Densities of states near the Fermi level across crystals that contain cobalt, as calculated

For 14 crystals that contain cobalt, the densities of states near the Fermi level were calculated with rSCAN in GPAW, and the table gathers the results. These calculations start from structures that had already been relaxed with PBE. No calculation is behind the mean atomic mass. The formula of each crystal determines it.

```
crystal            mean atomic mass (u)  DOS within 0.2 eV of the Fermi level (states/eV per atom)
CoRh (R-3m)                        80.9                                                      1.068
CoRh (WC type)                     80.9                                                      0.821
CoPt (P4/mmm)                     127.0                                                      0.780
LaCo2Ge2 (I4/mmm)                  80.4                                                      0.727
FeCo2 (CdI2 type)                  57.9                                                      0.706
CoRh (CsCl type)                   80.9                                                      0.699
CoCu2 (I4/mmm)                     62.0                                                      0.678
TiCo (CsCl type)                   53.4                                                      0.610
Co3Pt2W5 (P4/mmm)                 148.6                                                      0.599
Ga2Fe3Co3C (P4mm)                  55.1                                                      0.539
AlCo (WC type)                     43.0                                                      0.496
CoCuSi2 (Pmn2_1)                   44.7                                                      0.374
AlCo (CsCl type)                   43.0                                                      0.371
FeCoNi2B4 (Pmm2)                   34.4                                                      0.336
```

Crystals with a higher density of states near the Fermi level tend to have a higher mean atomic mass as well. One pair that goes against it is LaCo2Ge2 and Co3Pt2W5. Although LaCo2Ge2 has the higher density of states near the Fermi level, 0.727 states/eV per atom compared with 0.599 states/eV per atom, its mean atomic mass of 80.4 u is lower than the 148.6 u of Co3Pt2W5. No other crystal in the table reaches the density of states near the Fermi level of CoRh (R-3m), 1.068 states/eV per atom, and none falls below that of FeCoNi2B4, 0.336 states/eV per atom. The 3 crystals that contain rhodium have a mean density of states near the Fermi level of 0.863 states/eV per atom, against 0.565 states/eV per atom for the rest. With densities of states near the Fermi level of 0.610 states/eV per atom and 0.599 states/eV per atom, TiCo and Co3Pt2W5 are almost level in density of states near the Fermi level, but not in mean atomic mass, where they reach 53.4 u and 148.6 u.